Crystals of space group R-3m, formation energy and mean nearest-neighbour distance from calculation

Listed are 8 crystals of space group R-3m with their formation energy and mean nearest-neighbour distance, as calculated with MS2 in VASP.

\begin{tabular}{lrr}
\hline
crystal & formation energy (eV/atom) & mean nearest-neighbour distance (Å) \\
\hline
CsYS2 & -2.0211 & 2.950 \\
CaCN2 & -0.9029 & 1.538 \\
Ta2WB6 & -0.4088 & 1.946 \\
AlRu & -0.3381 & 2.566 \\
AgBiTe2 & -0.1398 & 3.000 \\
FePd & 0.0112 & 2.648 \\
CaAs2C & 0.2712 & 2.084 \\
AgRu & 0.5865 & 2.708 \\
\hline
\end{tabular}

The table shows no clear relation between formation energy and mean nearest-neighbour distance. Among these crystals the mean nearest-neighbour distance is largest for AgBiTe2 (3.000 Å) and smallest for CaCN2 (1.538 Å).